**Calculated band gaps, crystals of space group Cm**

For 18 crystals of space group Cm I ran rev-vdW-DF2 calculations in VASP. The table gives the resulting band gaps. The geometries come from an earlier PBE relaxation. The mean atomic mass is not computed. I derived it from the formula.

```
crystal       band gap (eV)  mean atomic mass (u)
Bi5SbAs6              0.000                   135
Bi2SbAs3              0.000                   127
AlGa2In3Sb6           0.000                   103
Sn5SbAs6              0.000                    97
W2MoSi3Ge3            0.000                    85
Si3Ge4Sn              0.000                    62
Al5GaAs6              1.042                    55
Al4GaBAs6             0.228                    53
Ta2VMoO8              0.000                    53
Al2GaB3As6            0.305                    50
ScAlGa2In2N6          1.180                    44
Cd4B3SbO10            1.712                    42
ScAl2GaIn2N6          1.430                    40
Al4Ga4P7N             0.245                    39
Si4Ge                 0.565                    37
Si13Ge3               0.506                    36
Y2Sc3AlN6             0.295                    35
SiC11                 2.102                    13
```

Where the band gap is larger, the mean atomic mass is mostly lower. One exception: Al5GaAs6 has a larger band gap than Al4Ga4P7N, 1.042 eV against 0.245 eV, but its mean atomic mass is higher, 55 u against 39 u.